# Results for crystals of space group I-42d: elastic constant C44, entropy at 298 K and heat capacity at 300 K

The table below lists the elastic constant C44, entropy at 298 K and heat capacity at 300 K of 12 crystals of space group I-42d, calculated with r2SCAN in VASP.

```
crystal  C44 (GPa)  entropy at 298 K (J/(K·mol of atoms))  isobaric heat capacity at 300 K (J/(K·mol of atoms))
SiTe2        19.98                                     40                                                 23.08
SiSe2        29.31                                     32                                                 22.23
Be2TeSe      60.43                                     24                                                 20.47
BeSnP2       67.38                                     22                                                 20.45
Mg2TeSe      22.90                                     35                                                 23.27
BeSnSb2      41.69                                     34                                                 22.49
Cd2TeSe      21.46                                     46                                                 24.29
SiS2         36.89                                     23                                                 20.35
BeSnAs2      56.69                                     29                                                 21.88
GaCuSe2      43.92                                     36                                                 23.82
Mg2TeS       25.77                                     31                                                 22.77
InCuSe2      33.08                                     40                                                 24.08
```

Among the entries, BeSnP2 has the highest elastic constant C44, at 67.38 GPa, and SiTe2 has the lowest elastic constant C44, at 19.98 GPa. As a rule, though not without exceptions, a higher elastic constant C44 is accompanied by a lower entropy at 298 K. A counterexample is provided by GaCuSe2 and Mg2TeS. The former has the higher elastic constant C44, 43.92 GPa as opposed to 25.77 GPa, but the higher entropy at 298 K, 36 J/(K·mol of atoms) as opposed to 31 J/(K·mol of atoms). The series BeSnP2 67.38 GPa, BeSnAs2 56.69 GPa, BeSnSb2 41.69 GPa replaces one element by successive members further down the same group. The elastic constant C44 decreases with every step. The 4 crystals that contain beryllium have a mean elastic constant C44 of 56.55 GPa, compared with 29.16 GPa for the remaining ones.